**Density of states near the Fermi level and degree of spin polarisation near the Fermi level of crystals of space group C2/m that contain nickel**

The table below lists density of states near the Fermi level and degree of spin polarisation near the Fermi level for 14 crystals of space group C2/m that contain nickel, calculated with PBEsol in VASP.

| crystal | DOS within 0.2 eV of the Fermi level (states/eV per atom) | degree of spin polarisation (%) |
|---|---|---|
| Mn2NiS4 | 0.72 | 7 |
| Fe2CoNi3Pd2 | 0.75 | 62 |
| BaEuNi4P4 | 0.88 | 17 |
| Fe2Ni | 0.95 | 14 |
| CoNi2Cu | 1.07 | 68 |
| Fe5Ni | 1.07 | 33 |
| Fe4Ni3 | 1.07 | 46 |
| FeNi4 | 1.21 | 72 |
| Mn3Fe4Ni | 1.34 | 15 |
| CoNiRu | 1.38 | 17 |
| Ni3Pt2 | 1.47 | 57 |
| Ni3Pd | 1.60 | 79 |
| Ni5Pd2 | 1.64 | 80 |
| Ni4Pd | 1.66 | 80 |

There is a tendency for degree of spin polarisation near the Fermi level and density of states near the Fermi level to go up together, with some exceptions. Compare Fe2CoNi3Pd2 and Mn3Fe4Ni: degree of spin polarisation near the Fermi level 62 % and 15 %, density of states near the Fermi level 0.75 states/eV per atom and 1.34 states/eV per atom. Here the crystal with the higher degree of spin polarisation near the Fermi level has the lower density of states near the Fermi level, against the trend. CoNi2Cu and CoNiRu form another exception: CoNi2Cu has the higher degree of spin polarisation near the Fermi level (68 % against 17 %), yet its density of states near the Fermi level, 1.07 states/eV per atom, is lower than the 1.38 states/eV per atom of CoNiRu. The highest density of states near the Fermi level in the table belongs to Ni4Pd (1.66 states/eV per atom), the lowest to Mn2NiS4 (0.72 states/eV per atom). The mean density of states near the Fermi level is 1.41 states/eV per atom for the 4 crystals that contain palladium and 1.12 states/eV per atom for the rest.